Crystals with the rock-salt structure: computed minimum direct gaps

For 16 crystals with the rock-salt structure, the minimum direct gaps were calculated with PBEsol using FLEUR MaX-R8.1. The values are given below. Structural relaxation was done separately with PBE, and the relaxed structures were used as input. The column with the mean atomic mass is derived from the formula, not from the calculated results.

```
crystal	minimum direct gap (eV)	mean atomic mass (u)
PbSe	0.350	143.1
TlI	2.090	165.6
SrTe	2.429	107.6
CaTe	2.573	83.8
SrSe	2.707	83.3
RbH	2.734	43.2
AgCl	2.758	71.7
SrS	2.861	59.8
SrO	3.321	51.8
CaO	3.941	28.0
KBr	4.170	59.5
NaH	4.458	12.0
RbCl	4.702	60.5
NaCl	4.853	29.2
AlN	5.383	20.5
KF	5.852	29.0
```

In terms of minimum direct gap, KF comes out on top with 5.852 eV, and PbSe at the bottom with 0.350 eV. Where a crystal has a larger minimum direct gap than another, its mean atomic mass is in most cases lower. An exception is found for RbCl and RbH: RbCl has the larger minimum direct gap of the two (4.702 eV against 2.734 eV), yet its mean atomic mass is higher (60.5 u against 43.2 u). The series SrO 3.321 eV, SrS 2.861 eV, SrSe 2.707 eV, SrTe 2.429 eV differs only in one element, taken from successive rows of the same group. The minimum direct gap falls steadily along it.